We calculated the distance to the site's neighbours, substitution energy and change in volume per atom of 8 silicon-doped crystals with PET-OMat-S in UPET. The results are collected in the table below.

| crystal | crystal structure | defect | mean distance to neighbours (Å) | substitution energy (eV) | change in volume (%) |
|---|---|---|---|---|---|
| Ca2SnPCl3 | P4/mmm | Si-doped, cell of 28 atoms | 2.8853 | 1.6 | 0.984 |
| NaInSe2 | R-3m | Si-doped, cell of 28 atoms | 2.5573 | 1.3 | -1.830 |
| Ge9Sn | R3m | Si-doped, cell of 30 atoms | 2.4657 | 0.1 | -0.670 |
| Al3SbAsP | P3m1 | Si-doped, +2.4% biaxial strain in the (0001) plane, cell of 24 atoms | 2.4476 | 0.8 | -0.604 |
| InAs | zinc blende | Si-doped, cell of 32 atoms | 2.4452 | 0.7 | -1.520 |
| ZnS | R3m | Si-doped, cell of 40 atoms | 2.4078 | 4.2 | 0.799 |
| AlInP2 | P3m1 | Si-doped, cell of 36 atoms | 2.3364 | 1.4 | -0.516 |
| HgS | zinc blende | Si-doped, cell of 54 atoms | 2.1907 | -0.7 | -0.372 |

Of all crystals in the table, Si-doped Ca2SnPCl3 has the largest distance to the site's neighbours and Si-doped HgS the smallest. For these crystals, the distance to the site's neighbours and the substitution energy are not related in any obvious way. Each defect is neutral, and its energy is counted relative to the pure elements, which supply or take up the exchanged atoms.